### Volume per atom and minimum optical phonon frequency for a set of crystals of space group P-6

For 8 crystals of space group P-6, the volume per atom and minimum optical phonon frequency below were computed with MACE-MPA-0 using MACE. The mean atomic mass is not a calculated result but follows from the formula.

| crystal | volume per atom (Å³) | mean atomic mass (u) | min. optical phonon at Γ (cm⁻¹) |
|---|---|---|---|
| TaNb5P6 | 17.920 | 69 | -77 |
| Zr3Co3SiGe2 | 15.427 | 69 | 95 |
| Ta3Ir3SiGe2 | 15.361 | 144 | 47 |
| Pt4SiGe | 15.292 | 147 | -42 |
| Zr3Si3N8 | 13.544 | 34 | -212 |
| Hf3Si3N8 | 13.420 | 52 | -151 |
| Ti3Si3N8 | 12.101 | 24 | -159 |
| Ta2RuN3 | 10.956 | 84 | -74 |

Of all entries, Zr3Co3SiGe2 has the highest minimum optical phonon frequency, at 95 cm⁻¹, while Zr3Si3N8 has the lowest, at -212 cm⁻¹. The mean atomic mass mostly rises with the minimum optical phonon frequency: a higher minimum optical phonon frequency tends to come with a higher mean atomic mass. Compare Zr3Co3SiGe2 and Pt4SiGe: the minimum optical phonon frequency is 95 cm⁻¹ against -42 cm⁻¹, so higher for Zr3Co3SiGe2, but the mean atomic mass of Zr3Co3SiGe2, 69 u, is lower than the 147 u of Pt4SiGe. The minimum optical phonon frequency shows no steady trend down the group: Ti3Si3N8 -159 cm⁻¹, Zr3Si3N8 -212 cm⁻¹, Hf3Si3N8 -151 cm⁻¹. The 3 crystals that contain germanium have a mean minimum optical phonon frequency of 33 cm⁻¹, the others one of -135 cm⁻¹. Imaginary phonon frequencies appear in the table with a negative sign. Where they occur, the structure is not stable in this form.